# Summary of densities across crystals that contain germanium

For 19 crystals that contain germanium, the table lists densities. These are calculated values, obtained with PBEsol in the unnamed code. The mean atomic masses come straight from the chemical formulae rather than from the calculations.

```
crystal             mean atomic mass (u)  density (g/cm³)
Hf3Ge5Sn2 (R3m)                      114            6.732
GeSnTe2 (R-3m)                       112            6.542
ScGeSbTe4 (I-4m2)                    107            6.040
GeSb2Te2Se2 (Imm2)                   104            6.027
HfTiGe2 (P2_1/m)                      93            9.198
BaAg2GeSe4 (I222)                     93            5.953
Pd3PtSi2Ge2 (Pm)                      89            9.732
LiLaGe (P6_3mc)                       73            5.331
NbMn2Ge (Ama2)                        69            8.867
Pd2Si2Ge (I4/mmm)                     68            7.084
AgGePS (R3m)                          61            4.800
Cs2Ag2SiGeO6 (C2)                     57            5.305
Si6GeSn3C2 (P3)                       52            4.493
In2CdGeO6 (P-6m2)                     51            6.505
Ni8Si7Ge (Pm)                         46            6.407
Si3Ge (P2_1/m)                        39            3.158
Si5Ge (P-3m1)                         36            2.888
Si9GeC4 (Cm)                          27            3.157
Li4MgZnSiGeO8 (Pm)                    22            3.439
```

The table suggests that the density tends to be higher in crystals whose mean atomic mass is higher, at least as a rule. ScGeSbTe4 has a higher mean atomic mass than NbMn2Ge (107 u against 69 u), but its density, 6.040 g/cm³, is lower than that of NbMn2Ge, 8.867 g/cm³. You might expect ScGeSbTe4 to be denser than NbMn2Ge, given its heavier atoms. It isn't, because they are spread out more (29.4 Å³ per atom against 12.9 Å³). Comparing GeSb2Te2Se2 with Pd2Si2Ge turns up another exception. The mean atomic mass of GeSb2Te2Se2 is higher at 104 u, against 68 u for Pd2Si2Ge, whereas its density is lower, at 6.027 g/cm³ against 7.084 g/cm³. GeSb2Te2Se2 has heavier atoms than Pd2Si2Ge and yet is less dense. That is entirely down to the space they occupy, a volume per atom of 28.7 Å³ against 16.0 Å³.